### Point defects in crystals that contain silicon: density of states near the Fermi level, change in volume per atom and distance to the site's neighbours from calculation

All values of density of states near the Fermi level, change in volume per atom and distance to the site's neighbours in this table come from PBEsol calculations performed with VASP on 9 point defects in crystals that contain silicon.

```json
[
  {"crystal": "SiGe2Pb", "crystal structure": "R3m", "defect": "Sn-doped, cell of 28 atoms", "DOS within 0.4 eV of the Fermi level (states/eV per atom)": 0.2, "change in volume (%)": -0.7, "mean distance to neighbours (Å)": 2.604},
  {"crystal": "SiC", "crystal structure": "I4/mmm", "defect": "B-doped, +2% biaxial strain in the (001) plane, cell of 32 atoms", "DOS within 0.4 eV of the Fermi level (states/eV per atom)": 0.2, "change in volume (%)": 0.8, "mean distance to neighbours (Å)": 2.071},
  {"crystal": "Si5Ge3Sn2", "crystal structure": "R3m", "defect": "25% Sb", "DOS within 0.4 eV of the Fermi level (states/eV per atom)": 0.2, "change in volume (%)": 0.1, "mean distance to neighbours (Å)": 2.610},
  {"crystal": "YSi3", "crystal structure": "I4/mmm", "defect": "12.5% Hf", "DOS within 0.4 eV of the Fermi level (states/eV per atom)": 0.4, "change in volume (%)": -1.5, "mean distance to neighbours (Å)": 2.878},
  {"crystal": "ZrCuSiAs", "crystal structure": "P4/nmm", "defect": "12.5% Hf", "DOS within 0.4 eV of the Fermi level (states/eV per atom)": 0.2, "change in volume (%)": -0.2, "mean distance to neighbours (Å)": 2.756},
  {"crystal": "CaSi", "crystal structure": "Cmcm", "defect": "6.25% Ga", "DOS within 0.4 eV of the Fermi level (states/eV per atom)": 0.4, "change in volume (%)": 0.7, "mean distance to neighbours (Å)": 2.502},
  {"crystal": "TiSi2", "crystal structure": "Fddd", "defect": "12.5% Nb", "DOS within 0.4 eV of the Fermi level (states/eV per atom)": 0.3, "change in volume (%)": 0.5, "mean distance to neighbours (Å)": 2.682},
  {"crystal": "NiSi", "crystal structure": "P2_13", "defect": "12.5% Ga", "DOS within 0.4 eV of the Fermi level (states/eV per atom)": 0.3, "change in volume (%)": 0.8, "mean distance to neighbours (Å)": 2.461},
  {"crystal": "YRu2Si2", "crystal structure": "I4/mmm", "defect": "Zr-doped, cell of 25 atoms", "DOS within 0.4 eV of the Fermi level (states/eV per atom)": 0.5, "change in volume (%)": -1.3, "mean distance to neighbours (Å)": 3.175}
]
```

There is a general tendency for the distance to the site's neighbours to be smaller where the change in volume per atom is larger. One deviation concerns TiSi2 with 12.5% Nb and Sn-doped SiGe2Pb, where the change in volume per atom is larger for TiSi2 with 12.5% Nb (0.5 %, compared with -0.7 % for Sn-doped SiGe2Pb) but the distance to the site's neighbours of TiSi2 with 12.5% Nb (2.682 Å) is larger than that of Sn-doped SiGe2Pb (2.604 Å). At the upper end of the range of distance to the site's neighbours lies Zr-doped YRu2Si2 with 3.175 Å, and at the lower end B-doped SiC with 2.071 Å.